## Change in volume per atom and distance to the site's neighbours of point defects in crystals that contain silver: calculated values

The following table holds the change in volume per atom and distance to the site's neighbours of 19 point defects in crystals that contain silver. The values come from calculations in the unnamed code with PBEsol.

\begin{tabular}{lrrrr}
\hline
crystal & crystal structure & defect & change in volume (\%) & mean distance to neighbours (Å) \\
\hline
AgBC4N4 & P-43m & Se-doped, cell of 40 atoms & 3.2 & 1.688 \\
AgAuO & Cmme & Mg-doped, cell of 24 atoms & -4.6 & 1.963 \\
Na3AgO2 & Ibam & Mg-doped, cell of 24 atoms & 0.2 & 2.084 \\
Ag5Pb2O6 & P-31m & Bi-doped, cell of 26 atoms & 0.9 & 2.317 \\
Ag2HgSiSe2S2 & C2 & As-doped, cell of 32 atoms & -0.4 & 2.353 \\
Ag4I3Br & P3m1 & S-doped, cell of 32 atoms & -2.9 & 2.396 \\
LiAgTcCl6 & R3 & Zn-doped, cell of 36 atoms & 0.8 & 2.454 \\
Ga2CuAgTe2Se2 & C2 & 25\% Zn & -0.9 & 2.525 \\
AgMo2BiO8 & I-4 & Pb-doped, cell of 48 atoms & 1.7 & 2.545 \\
ZnCuAgSnTe4 & I-4 & Ti-doped, cell of 32 atoms & -1.4 & 2.632 \\
Cu5AgSn2 & Amm2 & Co-doped, cell of 32 atoms & -0.7 & 2.715 \\
InAg2BiS4 & Pmn2\_1 & 6.25\% Cl & -0.3 & 2.777 \\
AgPtBi2 & P-3m1 & Mg-doped, cell of 36 atoms & -0.9 & 2.845 \\
AgAu3 & Cu3Au type & Pd-doped, cell of 32 atoms & -0.4 & 2.863 \\
CuAg5Sn2 & Pm & 25\% Cd & -1.3 & 2.904 \\
ZrAg5 & P4/mmm & Cd-doped, cell of 24 atoms & 0.6 & 2.955 \\
CdAg2GeTe2Se2 & C2 & Pb-doped, cell of 32 atoms & 2.0 & 2.997 \\
ZrAg & P4/nmm & In-doped, cell of 32 atoms & 0.8 & 3.128 \\
Ca2In8Ag & P4/mmm & Si-doped, cell of 44 atoms & -0.8 & 3.220 \\
\hline
\end{tabular}

In the table, the distance to the site's neighbours of Si-doped Ca2In8Ag (3.220 Å) is the largest, and that of Se-doped AgBC4N4 (1.688 Å) the smallest. The change in volume per atom and the distance to the site's neighbours appear unrelated in these data. The 4 crystals that contain oxygen have a mean distance to the site's neighbours of 2.227 Å, the others a mean of 2.697 Å.